# Density of states near the Fermi level and volume per atom for a set of crystals that contain selenium

Here we collect calculated density of states near the Fermi level and volume per atom for 11 crystals that contain selenium. The calculations used PBEsol and were run in VASP.

| crystal | DOS within 0.2 eV of the Fermi level (states/eV per atom) | volume per atom (Å³) |
|---|---|---|
| Ca2HfSe4 (I4/mmm) | 0.09 | 27.135 |
| Li6SeC (P-6m2) | 0.10 | 12.992 |
| InGeSbSe4 (I-4m2) | 0.21 | 24.806 |
| Pt3TeSe5 (P31m) | 0.29 | 20.700 |
| MgHg2TeSe2 (Immm) | 0.37 | 23.800 |
| CsCu4Se3 (P4/mmm) | 0.42 | 20.245 |
| TaCrSe4 (Cmmm) | 0.44 | 21.506 |
| KCu2Se2 (I4/mmm) | 0.51 | 20.739 |
| KMnSe2 (C2/c) | 0.55 | 26.489 |
| VGaSe4 (Cmmm) | 0.57 | 21.509 |
| CuSe (zinc blende) | 0.78 | 19.753 |

In this table there is no clear relation between the density of states near the Fermi level and the volume per atom. The volume per atom ranges from 12.992 Å³ for Li6SeC to 27.135 Å³ for Ca2HfSe4.